# A table of band gap and shortest interatomic distance for crystals of space group P3_121

For 6 crystals of space group P3_121, the following table gives the band gap and shortest interatomic distance as calculated with PBEsol in the unnamed plane-wave code. The mean atomic mass is not a result of the calculations. It follows directly from the formula.

```
crystal  band gap (eV)  mean atomic mass (u)  shortest distance (Å)
HgO               1.44                   108                   2.03
SiO2              5.72                    20                   1.62
IrGe4             0.00                    97                   2.52
CdTe              0.10                   120                   2.83
InSb              0.00                   118                   2.83
Te                0.00                   128                   2.91
```

If you sort the crystals by shortest interatomic distance, the mean atomic mass generally climbs along with it, if not at every single step. IrGe4 goes against this: its shortest interatomic distance is larger than that of HgO (2.52 Å against 2.03 Å), yet its mean atomic mass is lower (97 u against 108 u). The shortest interatomic distance ranges from 1.62 Å for SiO2 up to 2.91 Å for Te.